## Computed static permittivity and estimated Vickers hardness for a set of crystals that contain aluminium

The table below lists the static permittivity and estimated Vickers hardness of 8 crystals that contain aluminium. All values were calculated with LDA in VASP 6.6.1.

| crystal | static relative permittivity | estimated Vickers hardness (GPa) |
|---|---|---|
| AlN (wurtzite) | 8.42 | 18.69 |
| Al5GaN6 (P31m) | 8.64 | 18.36 |
| GaAlN2 (P3m1) | 9.11 | 17.69 |
| Al4AsP3 (Pmm2) | 10.72 | 6.87 |
| Al2AsP (R3m) | 10.94 | 6.62 |
| Al2AsP (P3m1) | 10.95 | 6.38 |
| Al4GaAs5 (Imm2) | 12.11 | 6.29 |
| AlAs (zinc blende) | 11.42 | 6.16 |

When we compare estimated Vickers hardness and static permittivity, we find that they tend to move in opposite directions: a higher estimated Vickers hardness mostly goes with a lower static permittivity. The trend does not hold for Al4GaAs5 and AlAs. Although the estimated Vickers hardness of Al4GaAs5 is higher (6.29 GPa compared with 6.16 GPa), its static permittivity of 12.11 is higher than the 11.42 of AlAs.